### Films that contain silicon: electron affinity, band gap and ionisation energy

For 9 films that contain silicon, the electron affinity, band gap and ionisation energy were calculated with r2SCAN, using VASP 6.6.1. The values are given in the table below.

```json
[
  {"crystal": "Ba2Si(111)", "crystal structure": "antifluorite", "film": "13.9 Å", "electron affinity (eV)": 1.53, "band gap (eV)": 0.426, "ionisation energy (eV)": 2.0},
  {"crystal": "HfSiC2(11-20)", "crystal structure": "R3m", "film": "5.0 Å", "electron affinity (eV)": 3.55, "band gap (eV)": 0.221, "ionisation energy (eV)": 3.8},
  {"crystal": "SiGeSn(11-20)", "crystal structure": "P3m1", "film": "8.3 Å, H-capped", "electron affinity (eV)": 3.34, "band gap (eV)": 1.291, "ionisation energy (eV)": 4.6},
  {"crystal": "SiSn(10-10)", "crystal structure": "P-3m1", "film": "7.3 Å, H-capped", "electron affinity (eV)": 3.57, "band gap (eV)": 1.159, "ionisation energy (eV)": 4.7},
  {"crystal": "CdSiSbN(11-20)", "crystal structure": "P3m1", "film": "7.8 Å", "electron affinity (eV)": 3.69, "band gap (eV)": 1.304, "ionisation energy (eV)": 5.0},
  {"crystal": "Si3As3N(0001)", "crystal structure": "P6_3/m", "film": "9.6 Å", "electron affinity (eV)": 4.09, "band gap (eV)": 1.344, "ionisation energy (eV)": 5.4},
  {"crystal": "Ge2SiN4(010)", "crystal structure": "P2_1/m", "film": "4.5 Å", "electron affinity (eV)": 5.37, "band gap (eV)": 0.820, "ionisation energy (eV)": 6.2},
  {"crystal": "MgSiO3(11-20)", "crystal structure": "R3c", "film": "9.7 Å", "electron affinity (eV)": 2.41, "band gap (eV)": 4.351, "ionisation energy (eV)": 6.8},
  {"crystal": "Si2N2O(110)", "crystal structure": "Cmc2_1", "film": "18.9 Å", "electron affinity (eV)": 2.60, "band gap (eV)": 4.336, "ionisation energy (eV)": 6.9}
]
```

In this set, the electron affinity is largest for Ge2SiN4(010) and smallest for Ba2Si(111), with values of 5.37 eV and 1.53 eV. No consistent connection is found between the electron affinity and the ionisation energy of the crystals listed.